The maximum atomic spin moment and layer spacing given below for 9 sheets that contain nickel were obtained from PBE+D3(BJ) calculations performed with VASP.

```
crystal                       form  max. spin moment of an atom (μB)  layer spacing (Å)
CrNiO4                    2 layers                              1.87               4.51
TiNiCl6                   2 layers                              1.42               5.79
NiBrCl     turned 180°, Cl over Ni                              1.41               5.92
NiBr2                     2 layers                              1.37               6.10
NiICl         parallel, Cl over Cl                              1.31               6.04
NiI2                      3 layers                              1.23               6.47
NiPS3                     2 layers                              1.20               6.20
Ni2PBr2Cl                 2 layers                              0.78               7.49
CaNiPI                    3 layers                              0.32               7.33
```

Ni2PBr2Cl shows the largest layer spacing of all entries, 7.49 Å. At the other end of the range lies CrNiO4, with 4.51 Å. The layer spacing and the maximum atomic spin moment are inversely correlated in this set: a larger layer spacing is mostly accompanied by a smaller maximum atomic spin moment. A comparison of NiBr2 and NiICl runs against this tendency. NiBr2 has the larger layer spacing of the two (6.10 Å against 6.04 Å), while its maximum atomic spin moment (1.37 μB) is larger than that of NiICl (1.31 μB). Averaged over the 3 crystals that contain phosphorus, the layer spacing is 7.01 Å. For the other crystals the average is 5.80 Å.